We calculate the minimum direct gaps of 10 crystals of space group R-3 with LDA, using FLEUR, and collect the values in the table below. All calculations use structures relaxed beforehand with r2SCAN. Unlike the other columns, the mean atomic mass requires no calculation beyond the formula.

```json
[
  {"crystal": "TeSeO6", "mean atomic mass (u)": 37.8, "minimum direct gap (eV)": 1.210},
  {"crystal": "ZnGeO3", "mean atomic mass (u)": 37.2, "minimum direct gap (eV)": 2.572},
  {"crystal": "BaSnF6", "mean atomic mass (u)": 46.3, "minimum direct gap (eV)": 5.199},
  {"crystal": "Lu4Ti3O12", "mean atomic mass (u)": 54.5, "minimum direct gap (eV)": 2.640},
  {"crystal": "La2ZnNiO6", "mean atomic mass (u)": 49.8, "minimum direct gap (eV)": 0.912},
  {"crystal": "TeSO6", "mean atomic mass (u)": 32.0, "minimum direct gap (eV)": 1.595},
  {"crystal": "Na3YCl6", "mean atomic mass (u)": 37.1, "minimum direct gap (eV)": 5.180},
  {"crystal": "TiZnO3", "mean atomic mass (u)": 32.2, "minimum direct gap (eV)": 3.015},
  {"crystal": "MgTiO3", "mean atomic mass (u)": 24.0, "minimum direct gap (eV)": 3.573},
  {"crystal": "SrTiO3", "mean atomic mass (u)": 36.7, "minimum direct gap (eV)": 3.659}
]
```

The minimum direct gap ranges from 0.912 eV for La2ZnNiO6 to 5.199 eV for BaSnF6. The minimum direct gap does not follow the mean atomic mass in any clear way here. The mean atomic mass hardly separates ZnGeO3 (37.2 u) from Na3YCl6 (37.1 u), while the minimum direct gap does: 2.572 eV against 5.180 eV.